**The surface energy and minimum direct gap of films with (001) faces that contain oxygen**

In this section we look at 9 films with (001) faces that contain oxygen, whose surface energy and minimum direct gap were calculated with PBEsol in VASP and are given in the table below.

```
crystal,crystal structure,film,surface energy (J/m²),minimum direct gap (eV)
Li2HIO(001),Pnma,9.7 Å,0.223,3.8
BiAsO4(001),I4_1/a,5.8 Å,0.543,2.9
ZnSiO3(001),C2/m,11.0 Å,0.773,2.9
Ba2ZnO3(001),C2/c,18.7 Å,0.777,2.5
ZrTiO4(001),P2/c,7.6 Å,1.092,2.4
NbInO4(001),P2/c,5.1 Å,1.159,2.8
HfGeO4(001),I4_1/a,10.5 Å,1.169,3.8
LaLuO3(001),Pnma,5.8 Å,1.231,3.1
HfO2(001),Pbca,15.1 Å,1.849,3.4
```

In this table, the minimum direct gap and the surface energy show no clear relation to each other.